### Calculated volume per atom and elastic constant C11 of crystals of three elements

This table summarizes calculated values of volume per atom and elastic constant C11 for 13 crystals of three elements. Each value comes from PET-OMat-S, as implemented in UPET.

| crystal | volume per atom (Å³) | C11 (GPa) |
|---|---|---|
| Ti4NbN5 (R-3m) | 9.893 | 454 |
| Co2IrSi6 (P-3m1) | 13.806 | 204 |
| Zn2CdO3 (P6_3mc) | 13.840 | 152 |
| CuRuMo2 (P4mm) | 14.415 | 258 |
| TiVSi (P4/nmm) | 14.471 | 189 |
| In4CoPd (P4/mmm) | 21.233 | 108 |
| AuRhSn2 (P-3m1) | 21.358 | 118 |
| NaTiAs (P4/nmm) | 21.381 | 68 |
| NiRhPb4 (I422) | 22.595 | 103 |
| Al4SbAs3 (P-43m) | 25.150 | 95 |
| ZnHgSe2 (P-4m2) | 27.041 | 78 |
| SiGeSn2 (P-4m2) | 29.009 | 95 |
| Cd2BiCl (R-3m) | 29.423 | 19 |

The volume per atom ranges from 9.893 Å³ for Ti4NbN5 to 29.423 Å³ for Cd2BiCl. On the whole, the volume per atom is smaller where the elastic constant C11 is higher, although the trend is not strict. Not every pair follows this pattern. Although SiGeSn2 has a higher elastic constant C11 than NaTiAs, 95 GPa versus 68 GPa, its volume per atom of 29.009 Å³ is larger than that of NaTiAs, which is 21.381 Å³. The mean volume per atom is 15.248 Å³ among the 3 crystals that contain titanium and 21.787 Å³ among the remaining ones.